Calculated maximum atomic spin moments of crystals that contain oxygen

For this exercise I calculated the maximum atomic spin moments of 18 crystals that contain oxygen with LAK, running VASP 6.6.1, and collected the results in the table below. The crystal structures come from an earlier relaxation with r2SCAN. Unlike the other columns, the mean atomic mass needs no calculation beyond the formula.

| crystal | structure | mean atomic mass (u) | max. spin moment of an atom (μB) |
|---|---|---|---|
| Nb3VO8 | Cmmm | 38 | 2.22 |
| CrWO6 | P4/mmm | 41 | 1.34 |
| TiTaNb2O8 | Pmmm | 45 | 0.66 |
| LiHf2FeO6 | Amm2 | 52 | 4.07 |
| Sc2TiInO6 | R3 | 35 | 0.79 |
| HfTiTaRuO8 | P-1 | 53 | 0.86 |
| BaSc2FeO6 | R-3 | 38 | 1.91 |
| Fe2O3 | R-3c | 32 | 4.21 |
| HfVO4 | P-42_1m | 49 | 1.07 |
| VSnO4 | Cmmm | 39 | 1.03 |
| LaMnO3 | Pnma | 48 | 3.79 |
| Sr4TiRuO8 | Cmmm | 45 | 1.51 |
| V2AlO4 | Imma | 28 | 2.34 |
| Mg3NiO4 | Pm-3m | 24 | 1.50 |
| VSnO4 | P-42_1m | 39 | 1.03 |
| FeO | rock salt | 36 | 3.70 |
| LiV2O5 | Pmmn | 24 | 0.58 |
| TiFeBi2O6 | R-3 | 62 | 3.69 |

Sorting the table by maximum atomic spin moment does not bring the mean atomic mass values into any recognizable order.